**Volume per atom and density of states near the Fermi level across crystals of space group Imma**

The table below covers 12 crystals of space group Imma. The volume per atom and density of states near the Fermi level in it were calculated with PBE, using SIESTA.

| crystal | volume per atom (Å³) | DOS within 0.2 eV of the Fermi level (states/eV per atom) |
|---|---|---|
| YNiCu | 16.005 | 0.697 |
| Si4C | 16.203 | 0.079 |
| SrAg2 | 25.697 | 0.359 |
| ZrTiMn | 16.516 | 0.949 |
| YCoCu | 15.830 | 0.896 |
| HfVRe | 16.840 | 0.501 |
| Si2C | 12.523 | 0.312 |
| SrNbO3 | 13.345 | 0.256 |
| ZrHfMn | 18.540 | 0.951 |
| LaCoO3 | 11.525 | 0.801 |
| Pb2C | 25.476 | 0.426 |
| TaVRe | 15.857 | 0.890 |

For volume per atom and density of states near the Fermi level, there's no clear pattern across the table. Averaged over the 3 crystals that contain carbon, the density of states near the Fermi level is 0.272 states/eV per atom, while the others come to 0.700 states/eV per atom. The density of states near the Fermi level spans from 0.079 states/eV per atom for Si4C up to 0.951 states/eV per atom for ZrHfMn. For YNiCu and Si4C the volume per atom hardly differs (16.005 Å³ and 16.203 Å³), while the density of states near the Fermi level clearly does (0.697 states/eV per atom and 0.079 states/eV per atom).